For 15 films that contain lead, the mean nearest-neighbour distance and surface energy given here were computed with PET-OMat-S, using UPET.

```json
[
  {"crystal": "SiGe2Pb(11-20)", "crystal structure": "P3m1", "film": "4.1 Å", "mean nearest-neighbour distance (Å)": 2.4701, "surface energy (J/m²)": 0.498},
  {"crystal": "FeRu2Pb(110)", "crystal structure": "Heusler", "film": "11.0 Å", "mean nearest-neighbour distance (Å)": 2.6224, "surface energy (J/m²)": 1.396},
  {"crystal": "Pb4TeSe2S(100)", "crystal structure": "I4/mmm", "film": "12.3 Å", "mean nearest-neighbour distance (Å)": 2.9001, "surface energy (J/m²)": 0.091},
  {"crystal": "Pb5TeSe4(11-20)", "crystal structure": "R-3m", "film": "4.4 Å", "mean nearest-neighbour distance (Å)": 2.8845, "surface energy (J/m²)": 0.175},
  {"crystal": "Si2PbC3(100)", "crystal structure": "Imm2", "film": "9.8 Å", "mean nearest-neighbour distance (Å)": 1.9165, "surface energy (J/m²)": 1.895},
  {"crystal": "GePb(110)", "crystal structure": "zinc blende", "film": "13.7 Å", "mean nearest-neighbour distance (Å)": 2.7946, "surface energy (J/m²)": 0.465},
  {"crystal": "Pb4Se3S(110)", "crystal structure": "P4/mmm", "film": "9.1 Å", "mean nearest-neighbour distance (Å)": 2.9865, "surface energy (J/m²)": 0.210},
  {"crystal": "Pb5TeSeS3(11-20)", "crystal structure": "R3m", "film": "8.6 Å", "mean nearest-neighbour distance (Å)": 2.8232, "surface energy (J/m²)": 0.214},
  {"crystal": "PbO2(100)", "crystal structure": "rutile", "film": "7.5 Å", "mean nearest-neighbour distance (Å)": 2.1692, "surface energy (J/m²)": 0.681},
  {"crystal": "PbTe(11-20)", "crystal structure": "NiAs type", "film": "13.5 Å", "mean nearest-neighbour distance (Å)": 3.1297, "surface energy (J/m²)": 0.234},
  {"crystal": "CsPbBr3(100)", "crystal structure": "I4/mcm", "film": "8.3 Å", "mean nearest-neighbour distance (Å)": 3.0490, "surface energy (J/m²)": 0.081},
  {"crystal": "Pb2SeS(11-20)", "crystal structure": "R-3m", "film": "8.6 Å", "mean nearest-neighbour distance (Å)": 2.7960, "surface energy (J/m²)": 0.238},
  {"crystal": "SnPb4TeSe4(010)", "crystal structure": "R3m", "film": "4.3 Å", "mean nearest-neighbour distance (Å)": 2.8564, "surface energy (J/m²)": 0.168},
  {"crystal": "Si2Ge3Pb(11-20)", "crystal structure": "P3m1", "film": "8.3 Å", "mean nearest-neighbour distance (Å)": 2.4678, "surface energy (J/m²)": 0.694},
  {"crystal": "Pb5Se4S(110)", "crystal structure": "I4/mmm", "film": "12.1 Å", "mean nearest-neighbour distance (Å)": 2.8578, "surface energy (J/m²)": 0.126}
]
```

Crystals with a higher surface energy tend to have a smaller mean nearest-neighbour distance, though the trend is not strict. Not every pair follows it, however. For PbTe(11-20) the surface energy is 0.234 J/m² and for Pb5Se4S(110) it is 0.126 J/m², so PbTe(11-20) has the higher surface energy, but its mean nearest-neighbour distance of 3.1297 Å is larger than the 2.8578 Å found for Pb5Se4S(110).